**Table of formation energies for crystals of space group C222**

Using GPAW at the PBEsol level, we calculated the formation energies of 8 crystals of space group C222. The results are tabulated below. The mean atomic mass column is taken from the formula rather than from the calculations.

```
crystal,mean atomic mass (u),formation energy (eV/atom)
Sc2In2GeSnSe8,81.62,-0.7735
HfW2Si6,79.41,-0.4404
YCo2Ni2B,55.83,-0.4095
Ge2BiSb3Se8,96.52,-0.1849
La2Mg5Cd3,73.66,-0.0930
CdAuSn8,125.91,-0.0462
CdNiBi8,184.29,0.0520
Si4GeSn,50.61,0.0868
```

In terms of formation energy, the extremes are Si4GeSn (0.0868 eV/atom) and Sc2In2GeSnSe8 (−0.7735 eV/atom). No clear trend links the mean atomic mass to the formation energy across this set.